Mean nearest-neighbour distance and energy above the bulk of selected sheets that contain chlorine

We report the mean nearest-neighbour distance and energy above the bulk of 10 sheets that contain chlorine. All values were obtained from PET-OMat-S+D3(BJ) calculations performed with UPET.

| crystal | form | mean nearest-neighbour distance (Å) | energy above the bulk (J/m²) |
|---|---|---|---|
| Cd3Br4Cl2 | single layer | 2.73 | 0.19 |
| CaCdCl4 | single layer | 2.68 | 0.19 |
| CdCl2 | 2 layers | 2.66 | 0.20 |
| InAgCl4 | single layer | 2.56 | 0.20 |
| ZnCd2Cl6 | 2 layers | 2.55 | 0.20 |
| NiICl | 3 layers | 2.53 | 0.36 |
| ZnCdCl4 | 3 layers | 2.51 | 0.21 |
| MgCl2 | single layer | 2.51 | 0.20 |
| BeCl2 | single layer | 2.25 | 0.22 |
| CuCl | single layer | 2.16 | 0.33 |

Crystals with a larger mean nearest-neighbour distance tend to have a lower energy above the bulk. One departure from the trend concerns NiICl and BeCl2: the mean nearest-neighbour distance of NiICl is larger (2.53 Å versus 2.25 Å), yet its energy above the bulk (0.36 J/m²) is higher than that of BeCl2 (0.22 J/m²).